For 13 films with (11-20) faces that contain arsenic, the table gives the electron affinity and ionisation energy. These values come from calculations with PBEsol, carried out in GPAW.

| crystal | crystal structure | film | electron affinity (eV) | ionisation energy (eV) |
|---|---|---|---|---|
| InBAs2(11-20) | P3m1 | 3.8 Å | 4.3 | 5.21 |
| InBAsP(11-20) | P3m1 | 3.7 Å | 4.4 | 5.39 |
| In3Sb2As(11-20) | P3m1 | 6.8 Å | 4.5 | 4.73 |
| MgSiAs2(11-20) | P3m1 | 8.0 Å | 4.3 | 4.93 |
| AlAs(11-20) | wurtzite | 16.2 Å | 3.9 | 5.35 |
| GaInAsN(11-20) | R3m | 7.2 Å | 4.3 | 4.47 |
| Al2BAs3(11-20) | P3m1 | 5.7 Å | 4.4 | 4.58 |
| BiAs(11-20) | R3m | 12.6 Å | 4.5 | 4.55 |
| BaSrZnAs2(11-20) | P3m1 | 8.7 Å | 2.9 | 3.72 |
| Mg2AsI(11-20) | R3m | 4.4 Å | 3.4 | 5.28 |
| GaAlAs2(11-20) | R3m | 10.0 Å | 4.5 | 5.16 |
| Ga2SbAs(11-20) | R3m | 4.2 Å | 3.8 | 5.06 |
| AlGa2BAs4(11-20) | P3m1 | 5.8 Å | 4.9 | 5.09 |

The ionisation energy spans from 3.72 eV for BaSrZnAs2(11-20) up to 5.39 eV for InBAsP(11-20). Knowing the electron affinity of a crystal in this table tells us little about its ionisation energy.